## Results for films that contain indium: mean nearest-neighbour distance and surface energy

Listed below are 7 films that contain indium together with their mean nearest-neighbour distance and surface energy. Each value is the result of a MACE-MPA-0 calculation performed in MACE.

\begin{tabular}{lrrrr}
\hline
crystal & crystal structure & film & mean nearest-neighbour distance (Å) & surface energy (J/m²) \\
\hline
InAs(11-20) & wurtzite & 12.9 Å & 2.6557 & 0.428 \\
GaIn4As4P(100) & I-4m2 & 6.3 Å & 2.5703 & 0.506 \\
AlGaIn3As5(11-20) & R3m & 6.3 Å & 2.5332 & 0.488 \\
GaInP2(11-20) & R3m & 8.0 Å & 2.4061 & 0.564 \\
Sr2InSbN4(100) & C2/m & 11.6 Å & 2.3014 & 1.230 \\
ScInN2(10-10) & R-3m & 3.8 Å & 2.1226 & 1.499 \\
AlIn2Cu3O6(010) & C2/m & 4.8 Å & 1.8970 & 1.035 \\
\hline
\end{tabular}

Of the crystals in the table, ScInN2(10-10) has the highest surface energy at 1.499 J/m², and InAs(11-20) the lowest at 0.428 J/m². In general, the surface energy is lower where the mean nearest-neighbour distance is larger, with some exceptions. The tendency does not hold for GaIn4As4P(100) and AlGaIn3As5(11-20): with 2.5703 Å the mean nearest-neighbour distance of GaIn4As4P(100) is larger than the 2.5332 Å of AlGaIn3As5(11-20), while the surface energy of GaIn4As4P(100), 0.506 J/m², is higher than that of AlGaIn3As5(11-20), 0.488 J/m². For the 3 crystals that contain arsenic, the surface energy averages 0.474 J/m². The corresponding figure for the other crystals is 1.082 J/m².